### Table of density, lattice parameter a and maximum zone-centre phonon frequency without LO shift, crystals of the CsCl type

Calculations with PET-OMAD-S in UPET were carried out for 13 crystals of the CsCl type. The table gives the resulting density, lattice parameter a and maximum zone-centre phonon frequency without LO shift. Unlike the other columns, the mean atomic mass is not obtained from the calculations but from the composition.

| crystal | density (g/cm³) | mean atomic mass (u) | a (Å) | max. phonon at Γ, no LO shift (cm⁻¹) |
|---|---|---|---|---|
| WSi | 12.6 | 105.96 | 3.0324 | 301.0 |
| LaBe | 5.6 | 73.96 | 3.5326 | 292.4 |
| TiRe | 13.3 | 117.04 | 3.0832 | 277.7 |
| TiW | 12.4 | 115.85 | 3.1413 | 262.1 |
| GaNi | 9.0 | 64.21 | 2.8755 | 208.8 |
| LaMg | 4.5 | 81.61 | 3.9167 | 191.5 |
| ZrOs | 13.6 | 140.73 | 3.2479 | 177.4 |
| TaCu | 13.9 | 122.25 | 3.0804 | 164.9 |
| CdAg | 10.1 | 110.14 | 3.3082 | 137.7 |
| BaCd | 5.8 | 124.87 | 4.1520 | 89.0 |
| ReMo | 15.6 | 141.08 | 3.1067 | 79.9 |
| BaHg | 8.2 | 168.96 | 4.0956 | 72.7 |
| CsI | 4.7 | 129.91 | 4.5020 | 53.9 |

A higher density generally goes together with a smaller lattice parameter a in this table. Comparing ZrOs with GaNi gives a counterexample. The density is higher for ZrOs (13.6 g/cm³ against 9.0 g/cm³), while the lattice parameter a is larger (3.2479 Å against 2.8755 Å). CsI shows the largest lattice parameter a, 4.5020 Å, whereas GaNi shows the smallest, 2.8755 Å.